The following table covers 12 point defects in crystals that contain magnesium and gives their change in volume per atom and distance to the site's neighbours as calculated with PBE in Quantum ESPRESSO 7.5.

| crystal | crystal structure | defect | change in volume (%) | mean distance to neighbours (Å) |
|---|---|---|---|---|
| SrMg2 | P6_3/mmc | 25% Zr | −8.74 | 3.63 |
| Mg3FeS8 | R-3 | 12.5% N | −6.43 | 1.70 |
| Mg2Ge | antifluorite | Zn-doped, cell of 24 atoms | −1.01 | 2.75 |
| MgAu | CsCl type | Pd-doped, cell of 32 atoms | −0.73 | 2.83 |
| MgCd2S3 | P6_3mc | Hg-doped, cell of 36 atoms | 0.16 | 2.58 |
| MgZnF4 | Cmmm | Ga-doped, −2% biaxial strain in the (001) plane, cell of 24 atoms | 1.46 | 2.11 |
| Mg6ZnO7 | R-3m | 14.3% N | 1.57 | 2.22 |
| KMgF3 | cubic perovskite | Al-doped, cell of 35 atoms | 2.02 | 1.88 |
| MgZn3Hg2S6 | Cm | Cd-doped, cell of 24 atoms | 2.18 | 2.53 |
| MgCd2Te2Se | P3m1 | Bi-doped, cell of 24 atoms | 2.41 | 2.88 |
| Mg3ZnS4 | Pm-3m | 16.7% In | 3.69 | 2.68 |
| MgCuPI | Pmm2 | 25% Te | 4.62 | 2.71 |

We see no clear trend linking the distance to the site's neighbours to the change in volume per atom in these data. The distance to the site's neighbours hardly separates Zn-doped Mg2Ge (2.75 Å) from MgCuPI with 25% Te (2.71 Å), while the change in volume per atom does: −1.01 % against 4.62 %. SrMg2 with 25% Zr has the largest distance to the site's neighbours in the table, at 3.63 Å, and Mg3FeS8 with 12.5% N the smallest, at 1.70 Å.